Crystals that contain oxygen: density and volume per atom

Calculations with PBEsol in ABINIT supplied the density and volume per atom shown for the 11 crystals that contain oxygen in this table. No calculation lies behind the mean atomic mass, which is determined by the composition given in the formula.

\begin{tabular}{lrrrr}
\hline
crystal & structure & density (g/cm³) & volume per atom (Å³) & mean atomic mass (u) \\
\hline
Sc2Ti2O7 & C2/m & 3.477 & 12.92 & 27.1 \\
Ba2TaBiO6 & Fm-3m & 7.988 & 15.81 & 76.1 \\
NaTaO3 & cubic perovskite & 6.791 & 12.32 & 50.4 \\
HfSiGeSnO8 & Imm2 & 6.939 & 10.49 & 43.8 \\
PbAs2O6 & P-31m & 6.569 & 12.72 & 50.3 \\
TiO2 & P4\_2/nmc & 4.588 & 9.64 & 26.6 \\
LiNbO3 & Amm2 & 3.997 & 12.28 & 29.6 \\
LiTi2BiO6 & R3 & 6.002 & 11.28 & 40.8 \\
Li3BiO4 & I-43m & 5.936 & 10.27 & 36.7 \\
Ba3HfTi2O9 & P4/mmm & 6.986 & 13.16 & 55.3 \\
SrHfCO & R3m & 8.364 & 14.60 & 73.5 \\
\hline
\end{tabular}

The largest volume per atom in the set belongs to Ba2TaBiO6 (15.81 Å³), and the smallest belongs to TiO2 (9.64 Å³). On the whole, the volume per atom follows the mean atomic mass. Where the mean atomic mass is higher, the volume per atom is usually larger too. Compare HfSiGeSnO8 with Sc2Ti2O7. The former has the higher mean atomic mass, 43.8 u against 27.1 u, but its volume per atom is smaller, 10.49 Å³ against 12.92 Å³. The crystals Sc2Ti2O7 and TiO2 have nearly the same mean atomic mass, 27.1 u and 26.6 u, but their volume per atom differs clearly, at 12.92 Å³ and 9.64 Å³.